For 18 crystals that contain indium I give here the formation energy, volume per atom and effective electron mass. The values come from my own calculations with PBEsol, run in Quantum ESPRESSO 7.5.

| crystal | structure | formation energy (eV/atom) | volume per atom (Å³) | electron mass (mₑ) |
|---|---|---|---|---|
| In5BP6 | Cm | −0.12 | 22.5 | 0.1 |
| AlGa3In4N8 | P-4 | −0.39 | 13.1 | 0.1 |
| AlGaIn2S6 | P-6m2 | −0.65 | 20.6 | 0.1 |
| In2CdSe4 | I-4 | −0.54 | 28.0 | 0.1 |
| In2O3 | P-3m1 | −1.53 | 12.3 | 0.1 |
| AlInSe3 | Cc | −0.64 | 26.6 | 0.2 |
| In6TeO12 | R-3 | −1.51 | 12.4 | 0.2 |
| GaInO3 | R32 | −1.73 | 11.2 | 0.2 |
| TaInPt | half-Heusler | −0.37 | 19.8 | 0.2 |
| Zn2AlIn3O8 | R-3m | −1.82 | 11.8 | 0.2 |
| YSc6InN8 | C2/m | −1.75 | 11.7 | 0.3 |
| ScIn3O6 | R-3 | −2.14 | 12.4 | 0.3 |
| Mg2Ga3InO8 | R-3m | −2.14 | 11.0 | 0.3 |
| ScAl2InN4 | P3m1 | −1.10 | 12.6 | 0.3 |
| YScIn4N6 | Cm | −0.58 | 15.5 | 0.3 |
| ScAlIn2O6 | R3 | −2.47 | 11.2 | 0.3 |
| Y2GaInO6 | P-6m2 | −2.73 | 13.1 | 0.4 |
| AlInCu2O4 | C2/m | −1.60 | 11.7 | 0.5 |

Where one crystal has a larger volume per atom than another, its formation energy is usually higher too. Y2GaInO6 has a larger volume per atom than AlInCu2O4 (13.1 Å³ against 11.7 Å³), yet its formation energy is lower: −2.73 eV/atom against −1.60 eV/atom.